The table below lists the lattice parameter a and density of 15 crystals with the rock-salt structure, as calculated with SevenNet-l3i5 in SevenNet.

| crystal | a (Å) | density (g/cm³) |
|---|---|---|
| MoN | 4.3574 | 8.8 |
| NdO | 5.0509 | 8.3 |
| FeN | 4.0853 | 6.8 |
| LaO | 5.1649 | 7.5 |
| CaO | 4.8421 | 3.3 |
| SiSn | 5.6595 | 5.4 |
| MgO | 4.2547 | 3.5 |
| LiI | 6.0209 | 4.1 |
| BaO | 5.6119 | 5.8 |
| VN | 4.1250 | 6.1 |
| CrTe | 5.7202 | 6.4 |
| SnTe | 6.4126 | 6.2 |
| VC | 4.1614 | 5.8 |
| SbTe | 6.3372 | 6.5 |
| SnSe | 6.0610 | 5.9 |

Looking down the column for density, we find the highest value for MoN (8.8 g/cm³) and the lowest for CaO (3.3 g/cm³). Ordering the crystals by density does not bring any evident order to their lattice parameter a. A similar density does not mean a similar lattice parameter a. For VC the values are 5.8 g/cm³ and 4.1614 Å, for SnSe they are 5.9 g/cm³ and 6.0610 Å.